Using the unnamed code and r2SCAN+SOC, the distance to the site's neighbours and substitution energy were calculated for 9 point defects in crystals that contain tungsten, as listed in the table below.

| crystal | crystal structure | defect | mean distance to neighbours (Å) | substitution energy (eV) |
|---|---|---|---|---|
| W2B | I4/mcm | Bi-doped, cell of 24 atoms | 2.86 | 5.9 |
| WSi2 | I4/mmm | Nb-doped, cell of 48 atoms | 2.68 | 2.7 |
| W | bcc | Li-doped, cell of 32 atoms | 2.75 | 1.6 |
| Ti3WC4 | R-3m | Zr-doped, cell of 32 atoms | 2.24 | 0.6 |
| WN | WC type | Ag-doped, cell of 36 atoms | 2.36 | 0.3 |
| Ta15W | Pm-3m | V-doped, cell of 32 atoms | 2.83 | 0.3 |
| W2MoSi6 | C222 | Nb-doped, cell of 36 atoms | 2.63 | −0.3 |
| WSi4C5 | R3m | Nb-doped, cell of 40 atoms | 2.14 | −1.0 |
| WMoO6 | P4cc | Ta-doped, cell of 32 atoms | 1.92 | −1.2 |

In general, where the substitution energy is higher, the distance to the site's neighbours is larger too, with some exceptions. It does not hold for Nb-doped WSi2 and V-doped Ta15W. Here the crystal with the higher substitution energy, Nb-doped WSi2 (2.7 eV against 0.3 eV), is also the one whose distance to the site's neighbours is smaller (2.68 Å against 2.83 Å). The same break in the trend shows up for Zr-doped Ti3WC4 and Nb-doped W2MoSi6. Although Zr-doped Ti3WC4 has the higher substitution energy of the two (0.6 eV versus −0.3 eV), its distance to the site's neighbours (2.24 Å) is smaller than that of Nb-doped W2MoSi6 (2.63 Å). Bi-doped W2B has the highest substitution energy in the table, at 5.9 eV, and Ta-doped WMoO6 the lowest, at −1.2 eV.